Listed here are 9 crystals of space group R3m together with their effective electron mass, density and mean nearest-neighbour distance, which were obtained from SCAN calculations in VASP 6.6.1. The column of mean atomic masses is derived from the formulas rather than computed.

```
crystal     electron mass (mₑ)  density (g/cm³)  mean nearest-neighbour distance (Å)  mean atomic mass (u)
AlBN2                      0.4             3.34                                 1.64                 16.45
ScBN2                      1.4             3.47                                 1.70                 20.95
K2IBrO6                    0.5             3.73                                 1.98                 38.10
BaTiO3                     1.1             5.94                                 2.07                 46.64
B5SbAs4                    0.3             5.43                                 2.08                 47.55
KNbO3                      0.8             4.53                                 2.09                 36.00
AlGa2In2P5                 0.1             4.09                                 2.39                 55.09
Al5Sb2P3                   0.3             3.30                                 2.42                 47.14
YAlAsP                     0.6             3.43                                 2.48                 55.45
```

Comparing the density with the effective electron mass across the table reveals no systematic trend. A similar density does not guarantee a similar effective electron mass: ScBN2 and YAlAsP have 3.47 g/cm³ and 3.43 g/cm³, respectively, but 1.4 mₑ and 0.6 mₑ.